### Ionisation energy, minimum direct gap and electron affinity across films that contain oxygen, calculated values

Below are the ionisation energy, minimum direct gap and electron affinity for 10 films that contain oxygen. All values come from HSE03 calculations that I ran in the unnamed code. Before these calculations, all structures had been relaxed with PBEsol.

| crystal | crystal structure | film | ionisation energy (eV) | minimum direct gap (eV) | electron affinity (eV) |
|---|---|---|---|---|---|
| TiO2(110) | – | 10 Å, O at the surface | 8.36 | 2.6 | 5.72 |
| SnO2(010) | Pbca | 4.8 Å | 9.26 | 3.7 | 5.56 |
| SiGeO4(010) | Cmmm | 15.3 Å | 8.70 | 3.9 | 4.89 |
| NbVO5(010) | Cm | 7.4 Å | 7.89 | 3.2 | 4.78 |
| YNbO4(100) | P2_1 | 5.1 Å | 7.68 | 4.1 | 3.76 |
| Ta2O5(010) | Cmmm | 6.5 Å | 6.48 | 4.2 | 3.33 |
| ZrTiO4(100) | Pmn2_1 | 3.9 Å | 8.51 | 5.7 | 2.85 |
| ScZnGaO4(11-20) | R3m | 4.9 Å | 6.58 | 3.8 | 2.77 |
| TaAlO4(001) | C2/m | 12.3 Å | 7.77 | 5.4 | 2.51 |
| Y2Hf2O7(010) | C2/m | 9.4 Å | 6.62 | 4.9 | 1.86 |

Crystals with a larger minimum direct gap tend to have a smaller electron affinity, though not in every case. I find that YNbO4(100) and ScZnGaO4(11-20) break the tendency. YNbO4(100) has the larger minimum direct gap (4.1 eV to 3.8 eV), while its electron affinity, 3.76 eV, is larger than that of ScZnGaO4(11-20), 2.77 eV. The minimum direct gap ranges from 2.6 eV for TiO2(110) to 5.7 eV for ZrTiO4(100).